**A table of volume per atom and density for crystals of space group P2/m**

For 9 crystals of space group P2/m we calculated the volume per atom and density with MACE-MPA-0, using MACE 0.3.16, and the results are collected in the table below. The mean atomic mass needs no calculation, as it follows from the formula alone.

| crystal | mean atomic mass (u) | volume per atom (Å³) | density (g/cm³) |
|---|---|---|---|
| MnFe2Ni3 | 57 | 11.55 | 8.21 |
| TiTa2NbC4 | 69 | 10.99 | 10.40 |
| CaBrCl | 52 | 31.70 | 2.71 |
| Co3PtTe4 | 110 | 19.09 | 9.59 |
| Al8CoNi4Rh | 44 | 13.49 | 5.38 |
| Al2CoCu | 44 | 12.86 | 5.70 |
| Ni2Pt3Ru5 | 121 | 13.91 | 14.43 |
| MgAl | 26 | 19.62 | 2.17 |
| ScInSeS2 | 61 | 23.40 | 4.30 |

Of all the crystals listed, Ni2Pt3Ru5 has the highest density (14.43 g/cm³) and MgAl the lowest (2.17 g/cm³). The mean atomic mass and the density broadly rise together: a higher mean atomic mass usually comes with a higher density. ScInSeS2 and Al2CoCu run against this tendency. Although the mean atomic mass of ScInSeS2 is higher, 61 u as against 44 u, its density (4.30 g/cm³) is lower than that of Al2CoCu (5.70 g/cm³). That ScInSeS2 is less dense than Al2CoCu while having heavier atoms follows from the larger volume per atom of ScInSeS2, 23.40 Å³ against 12.86 Å³, as density is mean atomic mass over volume per atom. The mean density is 4.42 g/cm³ among the 3 crystals that contain aluminium and 8.27 g/cm³ among those that do not.